This table gives calculated band gaps for 20 crystals that contain potassium. The method is LDA, and the calculations were done in Quantum ESPRESSO 7.5. Relaxation of the structures was done earlier, using PBE. The mean atomic mass is taken from the formula of each crystal. It is not a result of the calculations.

| crystal | mean atomic mass (u) | band gap (eV) |
|---|---|---|
| KNO3 (R3m) | 20.2 | 2.87 |
| K2NaCrF6 (Fm-3m) | 26.7 | 1.84 |
| KNaZn2F6 (Fm-3m) | 30.7 | 3.25 |
| KZnF3 (cubic perovskite) | 32.3 | 3.44 |
| K2CdSe2O6 (R-3m) | 40.4 | 3.34 |
| K8SeS3 (Pm-3m) | 40.7 | 1.98 |
| K2SnCl6 (Fm-3m) | 45.5 | 2.17 |
| K5ICl4 (P4/mmm) | 46.4 | 3.44 |
| KLiTa2O6 (Pmm2) | 50.4 | 2.07 |
| KLiTe (P4/nmm) | 57.9 | 2.20 |
| KSn2BiO6 (Amm2) | 58.1 | 0.77 |
| K2PtC2 (P-3m1) | 59.5 | 0.84 |
| KNa2Te3 (P-62m) | 78.0 | 0.00 |
| K2PtBr6 (Fm-3m) | 83.6 | 1.00 |
| KYGa2Sb2 (Pmm2) | 85.2 | 0.00 |
| RbK3Te4Se (Imm2) | 88.0 | 0.85 |
| RbK3Te4Se (R3m) | 88.0 | 0.89 |
| K3ScI6 (Fm-3m) | 92.4 | 2.21 |
| KFe2Hg9 (P6/mmm) | 163.0 | 0.00 |
| KNi2Hg9 (P6/mmm) | 163.5 | 0.00 |

The band gap mostly runs against the mean atomic mass. A higher mean atomic mass usually comes with a smaller band gap. Not every crystal fits. K3ScI6 has the higher mean atomic mass (92.4 u, against 58.1 u for KSn2BiO6) but the larger band gap (2.21 eV, against 0.77 eV). Compare KLiTe and KSn2BiO6. Their mean atomic masses nearly match at 57.9 u and 58.1 u, while their band gaps are 2.20 eV and 0.77 eV. The mean band gap is 2.84 eV for the 3 crystals that contain fluorine and 1.45 eV for all others.

With LDA, calculated band gaps tend to come out smaller than measured values.